## Calculated distance to the site's neighbours, density of states near the Fermi level and change in volume per atom for point defects in crystals that contain osmium

Below, the table shows the distance to the site's neighbours, density of states near the Fermi level and change in volume per atom of 6 point defects in crystals that contain osmium, as we calculate them with PBE in VASP.

```
crystal	crystal structure	defect	mean distance to neighbours (Å)	DOS within 0.4 eV of the Fermi level (states/eV per atom)	change in volume (%)
Li2PtOsO6	R-3	Nb-doped, cell of 40 atoms	1.97	0.37	0.9
OsB2	Pmmn	P-doped, cell of 24 atoms	2.12	0.24	4.0
V6OsGe	Pm-3	Sb-doped, cell of 32 atoms	2.75	0.93	1.4
Al13Os4	C2/m	3.85% Ga	2.76	0.25	0.1
CsOs2O6	Fd-3m	Sr-doped, cell of 36 atoms	2.94	0.58	-1.8
ScOs2	P6_3/mmc	25% Zr	3.10	0.94	0.3
```

Of all the crystals here, ScOs2 with 25% Zr shows the largest distance to the site's neighbours, at 3.10 Å, while Nb-doped Li2PtOsO6 shows the smallest distance to the site's neighbours, at 1.97 Å. As a rule, the table shows a smaller distance to the site's neighbours for crystals whose change in volume per atom is larger. P-doped OsB2 does not follow this trend. Its change in volume per atom is larger than that of Nb-doped Li2PtOsO6 (4.0 % against 0.9 %), but its distance to the site's neighbours is larger (2.12 Å against 1.97 Å).